For 6 films that contain sulfur, the density of states near the Fermi level and work function given here were calculated with PBEsol, using SIESTA. Before these calculations, the structures were relaxed with r2SCAN.

| crystal | crystal structure | film | DOS within 0.2 eV of the Fermi level (states/eV per atom) | work function (eV) |
|---|---|---|---|---|
| Pd4S(100) | P-42_1c | 7.7 Å | 0.660 | 4.944 |
| NaCu4S4(11-20) | P-3m1 | 7.5 Å | 0.353 | 4.901 |
| Cu2GeS3(010) | Imm2 | 22.1 Å | 0.070 | 4.804 |
| TlNi2S2(101) | I4/mmm | 3.6 Å | 0.698 | 4.401 |
| NbS(11-20) | NiAs type | 9.8 Å | 0.767 | 3.867 |
| Sc6As2S(010) | C2/m | 5.6 Å | 1.236 | 2.844 |

Crystals with a higher density of states near the Fermi level mostly have a smaller work function. Not every pair follows the pattern. For Pd4S(100) and Cu2GeS3(010), the densities of states near the Fermi level are 0.660 states/eV per atom and 0.070 states/eV per atom, so Pd4S(100) has the higher density of states near the Fermi level, yet the work functions are 4.944 eV and 4.804 eV, and the work function of Pd4S(100) is the larger one. Pd4S(100) shows the largest work function in the table (4.944 eV), while the smallest belongs to Sc6As2S(010) (2.844 eV).